# Distance to the site's neighbours and density of states near the Fermi level for a set of bismuth-doped crystals

The table covers 8 bismuth-doped crystals. Their distance to the site's neighbours and density of states near the Fermi level were not measured but calculated, using GFN1-xTB as implemented in tblite 0.8.0.

```
crystal   crystal structure                             defect  mean distance to neighbours (Å)  DOS within 0.4 eV of the Fermi level (states/eV per atom)
SiGe4C5                  Cm         Bi-doped, cell of 30 atoms                           2.2644                                                      0.130
TiO                   P-62m         Bi-doped, cell of 36 atoms                           2.4396                                                      1.294
NbS2                      –  Bi-doped, sheet, cell of 36 atoms                           2.5400                                                      0.718
Si6SnC                  R3m         Bi-doped, cell of 32 atoms                           2.5874                                                      0.295
Si3Ge4Sn               P3m1         Bi-doped, cell of 32 atoms                           2.6663                                                      0.147
Si4Ge3Sn               P3m1         Bi-doped, cell of 32 atoms                           2.6719                                                      0.192
Ge7Sn                   R3m         Bi-doped, cell of 32 atoms                           2.6757                                                      0.136
Ge                    Pm-3m         Bi-doped, cell of 32 atoms                           2.8223                                                      0.493
```

The table showed no evident trend linking the distance to the site's neighbours to the density of states near the Fermi level. At the two ends of the range of distance to the site's neighbours stood Bi-doped Ge with 2.8223 Å and Bi-doped SiGe4C5 with 2.2644 Å.